Below are 9 crystals of space group P-3m1 that contain carbon, each with its maximum zone-centre phonon frequency without LO shift and lattice parameter a as calculated with SevenNet-l3i5 in SevenNet 0.13.0.

| crystal | max. phonon at Γ, no LO shift (cm⁻¹) | a (Å) |
|---|---|---|
| ZrHf2C2N | 614.77 | 3.286 |
| Al2PbC2 | 550.49 | 3.469 |
| Ta3Mo3Si2C4 | 567.44 | 3.190 |
| TaWC2 | 516.20 | 3.055 |
| Zr3Mo3Si2C4 | 640.15 | 3.237 |
| HfAl4C4 | 822.26 | 3.342 |
| Hf3Ta3Al6C10 | 830.11 | 3.299 |
| Hf2VC3 | 642.43 | 3.194 |
| Ti3V3Al2C4 | 710.67 | 3.022 |

The maximum zone-centre phonon frequency without LO shift ranges from 516.20 cm⁻¹ for TaWC2 up to 830.11 cm⁻¹ for Hf3Ta3Al6C10. Sorting by maximum zone-centre phonon frequency without LO shift does not bring the lattice parameter a into any clear order. Of the crystals here, 4 contain aluminium. The maximum zone-centre phonon frequency without LO shift averages 728.38 cm⁻¹ among them and 596.20 cm⁻¹ among the rest.